Calculated mean nearest-neighbour distance and density for crystals that contain cobalt

For each of 11 crystals that contain cobalt, the mean nearest-neighbour distance and density were calculated with SevenNet-l3i5, using SevenNet, and are entered in the table.

| crystal | structure | mean nearest-neighbour distance (Å) | density (g/cm³) |
|---|---|---|---|
| Fe2CoNi2 | P4/n | 2.3950 | 8.487 |
| Co3Ag3Sn2 | R3m | 2.6540 | 9.648 |
| InFeCo2 | Heusler | 2.5900 | 8.956 |
| CoNi3B2 | Fmm2 | 2.1231 | 8.142 |
| Al3Co2Cu3 | P-6m2 | 2.3777 | 6.178 |
| MnCoN2 | R3m | 1.8079 | 6.090 |
| CoSbS | P2_13 | 2.3966 | 7.067 |
| Co2NiPt | Amm2 | 2.5068 | 12.682 |
| VFeCoGe | F-43m | 2.4938 | 8.288 |
| Co3PdPt2 | P4/mmm | 2.6592 | 13.759 |
| TiCo3 | Cu3Au type | 2.5472 | 7.981 |

Most crystals with a higher density have a larger mean nearest-neighbour distance too, but the trend is not strict. The trend fails for Fe2CoNi2 and TiCo3. Although the density of Fe2CoNi2 is higher (8.487 g/cm³, against 7.981 g/cm³), its mean nearest-neighbour distance is smaller, at 2.3950 Å against 2.5472 Å.